Computed maximum shift of a host atom, outward shift of the neighbours and density of states near the Fermi level of zinc vacancies in crystals that contain zinc

For 8 zinc vacancies in crystals that contain zinc, we calculated the maximum shift of a host atom, outward shift of the neighbours and density of states near the Fermi level with r2SCAN, using VASP 6.6.1. The results are collected in the table.

| crystal | crystal structure | defect | max. shift of a host atom (Å) | mean outward shift of neighbours (Å) | DOS within 0.4 eV of the Fermi level (states/eV per atom) |
|---|---|---|---|---|---|
| HfZn2 | cubic Laves | Zn vacancy, cell of 23 atoms | 0.06 | −0.1 | 0.9 |
| ScZn | CsCl type | Zn vacancy, cell of 31 atoms | 0.06 | −0.1 | 0.8 |
| Zn3Pd | P-6m2 | Zn vacancy (next to 12 Zn), cell of 35 atoms | 0.06 | 0.0 | 0.3 |
| Zn2Pt | antifluorite | Zn vacancy, cell of 23 atoms | 0.02 | 0.0 | 0.3 |
| Zn5Cd | P-6m2 | Zn vacancy (site 3 of 3), cell of 23 atoms | 0.13 | −0.1 | 0.2 |
| ZnAu | CsCl type | Zn vacancy, cell of 31 atoms | 0.04 | 0.0 | 0.2 |
| ZnSnAs2 | R3m | Zn vacancy, cell of 27 atoms | 0.18 | −0.2 | 0.2 |
| LuZnCuAs2 | P3m1 | Zn vacancy, cell of 29 atoms | 0.13 | −0.1 | 0.2 |

The maximum shift of a host atom ranges from 0.02 Å for the Zn vacancy in Zn2Pt to 0.18 Å for the Zn vacancy in ZnSnAs2. As a tendency, a crystal with a larger outward shift of the neighbours has a smaller maximum shift of a host atom.